Band gaps of crystals that contain scandium

Listed below are 8 crystals that contain scandium with their band gaps, as calculated with LDA in GPAW. Mean atomic masses were taken from the composition given by each formula and were not part of the calculated results.

| crystal | structure | band gap (eV) | mean atomic mass (u) |
|---|---|---|---|
| ScAl5N6 | R3 | 3.755 | 22 |
| ScB2 | P6/mmm | 0.000 | 22 |
| CaScGaC2 | P-4m2 | 0.278 | 36 |
| ScVSi2 | Pmn2_1 | 0.000 | 38 |
| ScAuO2 | P6_3/mmc | 1.758 | 68 |
| ScSb | rock salt | 0.000 | 83 |
| Sc3Ag2Ir | P-3m1 | 0.000 | 90 |
| ScAgI4 | P2/m | 0.622 | 110 |

The mean atomic mass of a crystal here gave no useful indication of its band gap. The band gaps from LDA were likely to be smaller than measured ones, which is usual for this method.